Below are the density of states near the Fermi level and Fermi velocity of 14 crystals of space group P3m1. They were calculated, not measured. The method was PBE, and the program was ABINIT 10.8.3. Structures were not relaxed in this step. They had been relaxed beforehand with PBEsol. The column of mean atomic mass was not calculated. It is derived from each formula.

```
crystal	DOS within 0.2 eV of the Fermi level (states/eV per atom)	mean Fermi velocity (×10⁵ m/s)	mean atomic mass (u)
HfMoSi	0.5	4.109	101
HfMoN	0.3	5.729	96
Cd2SbCl	0.2	6.304	96
HfMoC	0.6	2.178	95
InBSbAs	0.4	7.519	81
GaBSbAs	0.4	8.855	69
ZrMoN	0.3	5.632	67
ZrNbN	0.3	3.373	66
Co2IN	1.1	2.094	65
TaSiC2	0.5	3.296	58
AlGaSbN	0.4	6.079	58
TiNbCN	0.7	2.451	42
NbSiC2	0.6	2.981	36
Si3C	0.2	5.640	24
```

Crystals with a higher Fermi velocity mostly have a lower density of states near the Fermi level. Compare GaBSbAs with Si3C. GaBSbAs has the higher Fermi velocity of the two, 8.855 ×10⁵ m/s against 5.640 ×10⁵ m/s. Its density of states near the Fermi level is still higher, 0.4 states/eV per atom against 0.2 states/eV per atom. This pair is an exception. The 4 crystals that contain antimony have a mean Fermi velocity of 7.189 ×10⁵ m/s. The others have a mean of 3.748 ×10⁵ m/s. The Fermi velocity ranges from 2.094 ×10⁵ m/s for Co2IN to 8.855 ×10⁵ m/s for GaBSbAs.

Whether all of these crystals can be made is not settled by calculations of this kind. Some are known only on paper.